In this section I turn to 7 crystals of space group R-3m that contain phosphorus. Their maximum zone-centre phonon frequency without LO shift and lattice parameter c, as listed below, come from calculations with LDA that I carried out in Quantum ESPRESSO 7.5. The column of mean atomic masses stands apart from the others: its values follow from the composition alone.

| crystal | max. phonon at Γ, no LO shift (cm⁻¹) | c (Å) | mean atomic mass (u) |
|---|---|---|---|
| Sr3P2O8 | 1070 | 19.48 | 35 |
| Ba2PCl | 225 | 21.85 | 85 |
| Ca2PCl | 284 | 19.49 | 37 |
| Al2AsP | 327 | 18.00 | 40 |
| Al2SbP | 310 | 19.66 | 52 |
| K4CdP2 | 358 | 26.37 | 47 |
| Al2PN | 500 | 16.52 | 25 |

On the whole, crystals with a higher maximum zone-centre phonon frequency without LO shift have a lower mean atomic mass, although there are exceptions. I note an exception in K4CdP2 and Ca2PCl. Although K4CdP2 has a higher maximum zone-centre phonon frequency without LO shift (358 cm⁻¹) than Ca2PCl (284 cm⁻¹), its mean atomic mass of 47 u is higher than the 37 u found for Ca2PCl. The maximum zone-centre phonon frequency without LO shift ranges from 225 cm⁻¹ for Ba2PCl to 1070 cm⁻¹ for Sr3P2O8.